# Table of density, formation energy and mean nearest-neighbour distance for crystals that contain phosphorus

The table lists density, formation energy and mean nearest-neighbour distance for 12 crystals that contain phosphorus, calculated with r2SCAN in GPAW 26.7.0.

| crystal | structure | density (g/cm³) | formation energy (eV/atom) | mean nearest-neighbour distance (Å) |
|---|---|---|---|---|
| Ca3AsPO8 | R3m | 3.7 | −2.738 | 1.78 |
| TaP4 | P4/mmm | 6.0 | −0.235 | 2.30 |
| Mg2SiGeP4 | I-4 | 2.6 | −0.468 | 2.34 |
| Ga4SbAs2P | Amm2 | 5.1 | −0.370 | 2.44 |
| KCuP | P6_3/mmc | 3.3 | −0.323 | 2.64 |
| Mg2PBr | P-6m2 | 2.7 | −0.924 | 2.65 |
| In2BiP | P-4m2 | 6.2 | −0.151 | 2.68 |
| YPtP | half-Heusler | 8.4 | −1.211 | 2.72 |
| Ca2LaGeP | P4mm | 3.2 | −0.614 | 2.81 |
| BaP | P-6m2 | 4.1 | −1.145 | 2.84 |
| K6SbPTe8 | Amm2 | 3.8 | −0.790 | 2.93 |
| Cs2HfPCl | P-6m2 | 4.2 | −0.914 | 3.07 |

Sorting the entries by formation energy does not bring the mean nearest-neighbour distance into any clear order. The largest mean nearest-neighbour distance in the table belongs to Cs2HfPCl (3.07 Å), the smallest mean nearest-neighbour distance to Ca3AsPO8 (1.78 Å).